Calculations with r2SCAN, performed in VASP 6.6.1, yield the change in volume per atom and substitution energy of the 9 point defects in crystals that contain aluminium listed below.

| crystal | crystal structure | defect | change in volume (%) | substitution energy (eV) |
|---|---|---|---|---|
| AlGaInAs3 | Pm | Pb-doped, cell of 24 atoms | 3.7 | 1.9 |
| Al | I4/mmm | Pb-doped, cell of 36 atoms | 3.0 | 1.8 |
| VAl3 | I4/mmm | In-doped, cell of 36 atoms | 1.5 | 1.2 |
| YAlNi | P-62m | Li-doped, cell of 27 atoms | 1.7 | 1.2 |
| Al2Ru | I4/mmm | Ge-doped, cell of 48 atoms | 0.1 | 1.1 |
| Al4CuIr | I422 | Cd-doped, cell of 24 atoms | 1.7 | 1.0 |
| TiAl3 | Cu3Au type | Nb-doped, cell of 32 atoms | 0.2 | 0.4 |
| Al3Ru4Mo | I4/mmm | Ir-doped, cell of 32 atoms | 0.1 | -0.6 |
| Al2Cu | CdI2 type | Pd-doped, cell of 27 atoms | 0.5 | -1.4 |

A higher substitution energy goes, as a rule, with a larger change in volume per atom. An exception is Ge-doped Al2Ru compared with Pd-doped Al2Cu. Although Ge-doped Al2Ru has the higher substitution energy, 1.1 eV against -1.4 eV, its change in volume per atom of 0.1 % is smaller than the 0.5 % of Pd-doped Al2Cu. Of all crystals listed, Pb-doped AlGaInAs3 has the highest substitution energy (1.9 eV) and Pd-doped Al2Cu the lowest (-1.4 eV).